Calculations with r2SCAN+rVV10, performed in VASP, provide the density of states near the Fermi level and maximum atomic spin moment of 6 crystals that contain ruthenium, which are shown in the table. Before these calculations, the structures had been relaxed with r2SCAN. While the other quantities were calculated, the mean atomic mass is obtained simply from the formula.

| crystal | structure | mean atomic mass (u) | DOS within 0.2 eV of the Fermi level (states/eV per atom) | max. spin moment of an atom (μB) |
|---|---|---|---|---|
| Sr2RuSnO6 | P4/mmm | 49 | 0.189 | 1.460 |
| Sr2ZrRuO6 | P4/mmm | 46 | 0.202 | 1.563 |
| Ca2ZrRuO6 | P4/mmm | 37 | 0.203 | 1.515 |
| Ba2ZrRuO6 | P4/mmm | 56 | 0.206 | 1.539 |
| ZrRuPb2O6 | P4/mmm | 70 | 0.233 | 1.550 |
| Sr2NbRuO6 | I4/m | 47 | 0.306 | 0.820 |

In this table, the density of states near the Fermi level and the maximum atomic spin moment show no clear relation to each other. Averaged over the 3 crystals that contain strontium, the maximum atomic spin moment is 1.281 μB. For the remaining crystals the mean is 1.535 μB. The maximum atomic spin moment ranges from 0.820 μB for Sr2NbRuO6 to 1.563 μB for Sr2ZrRuO6.